Below are minimum direct gap and electron affinity of 16 films that contain phosphorus, calculated with PBEsol using VASP 6.6.1.

| crystal | crystal structure | film | minimum direct gap (eV) | electron affinity (eV) |
|---|---|---|---|---|
| AlGa2P2N(11-20) | P3m1 | 3.6 Å | 2.284 | 3.6 |
| AlIn2P3(010) | Cc | 3.5 Å | 2.133 | 3.4 |
| AlIn2AsP2(010) | Cm | 4.1 Å | 1.852 | 3.7 |
| AlGa3As3P(010) | Cm | 4.0 Å | 1.824 | 3.8 |
| Ga5P4N(100) | Imm2 | 7.4 Å | 1.529 | 4.1 |
| AlGaAsP(11-20) | P3m1 | 9.8 Å | 1.454 | 4.0 |
| Al3In2AsP4(100) | Imm2 | 8.0 Å | 1.315 | 4.2 |
| Ga2InAs2P(11-20) | P3m1 | 8.1 Å | 1.283 | 4.0 |
| Ga2InAsP2(010) | Imm2 | 4.0 Å | 1.177 | 3.8 |
| In4SbPN2(100) | – | 8 Å, Sb at the surface | 0.979 | 4.1 |
| AlGa4P2N3(11-20) | R3m | 5.1 Å | 0.881 | 4.3 |
| In3As2P(100) | Imm2 | 6.4 Å | 0.866 | 4.6 |
| In4AsP2N(11-20) | R3m | 8.1 Å | 0.765 | 4.4 |
| In2SbP(110) | – | 8 Å, Sb at the surface | 0.658 | 3.8 |
| Al2InP3(100) | I-4m2 | 5.9 Å | 0.639 | 5.1 |
| In6PN5(10-10) | P31m | 16.4 Å | 0.267 | 4.8 |

The largest minimum direct gap belongs to AlGa2P2N(11-20) (2.284 eV) and the smallest to In6PN5(10-10) (0.267 eV). The minimum direct gap and the electron affinity tend to move in opposite directions: larger minimum direct gap, smaller electron affinity. An exception: Al3In2AsP4(100) has a larger minimum direct gap than In2SbP(110) (1.315 eV, 0.658 eV), and still its electron affinity is larger (4.2 eV, 3.8 eV). For the 8 entries that contain aluminium, the minimum direct gap averages 1.548 eV. The remaining ones average 0.941 eV.